**Ionisation energy and electron affinity of films that contain nickel**

This table gathers calculated values of ionisation energy and electron affinity for 10 films that contain nickel. The calculations used r2SCAN+rVV10 and were run in the unnamed plane-wave code.

```
crystal,crystal structure,film,ionisation energy (eV),electron affinity (eV)
SrNiO3(10-10),P6_3mc,9.3 Å,4.5,2.8
LaNiBi(110),half-Heusler,11.7 Å,3.5,3.3
HfNiGe(110),half-Heusler,8.2 Å,4.2,4.1
TiNiGe(110),half-Heusler,9.9 Å,4.4,4.2
LiNiSO(11-20),P3m1,6.0 Å,5.2,5.1
Y2ZnNiO6(11-20),R-3,8.1 Å,6.6,5.9
MgNiO3(0001),R-3,18.0 Å,7.7,6.5
BaNiF6(11-20),R-3m,3.7 Å,8.7,6.6
NiAsO4(110),I4_1md,13.2 Å,7.5,7.4
NbNiO4(010),P2/c,10.9 Å,8.0,7.9
```

The ionisation energy and the electron affinity broadly rise together: where the ionisation energy is higher, the electron affinity is mostly larger. An exception appears for SrNiO3(10-10) and HfNiGe(110), where SrNiO3(10-10) has the higher ionisation energy (4.5 eV against 4.2 eV) but a smaller electron affinity (2.8 eV against 4.1 eV). BaNiF6(11-20) shows the highest ionisation energy in the table, at 8.7 eV, while LaNiBi(110) shows the lowest, at 3.5 eV.